**Formation energy and volume per atom of crystals that contain magnesium**

This table gives calculated formation energy and volume per atom of 8 crystals that contain magnesium. The calculations were done with PET-OMAD-S in UPET. The mean atomic mass is not a calculated result. It follows from the chemical formula.

```
crystal             mean atomic mass (u)  formation energy (eV/atom)  volume per atom (Å³)
MgSiN2 (R3m)                          20                     -0.9543                  10.9
MgZnS2 (I-42d)                        38                     -1.1153                  20.8
MgZn (R-3m)                           45                      0.0125                  17.8
MgSn2SeS2 (I4/mmm)                    67                     -0.7239                  22.8
MgRuAs2 (R3m)                         69                      0.1123                  22.8
Mg2ZnCdTe4 (Cm)                       92                     -0.5970                  32.2
SrMg2Bi2 (P-3m1)                     111                     -0.6190                  31.3
MgZnHgTe3 (P3m1)                     112                     -0.4343                  31.9
```

Mg2ZnCdTe4 has the largest volume per atom in the table (32.2 Å³), and MgSiN2 has the smallest volume per atom (10.9 Å³). Crystals with higher mean atomic masses mostly have larger volumes per atom as well. MgZn and MgZnS2 go against this. MgZn has the higher mean atomic mass (45 u against 38 u), yet its volume per atom, 17.8 Å³, is smaller than that of MgZnS2, 20.8 Å³.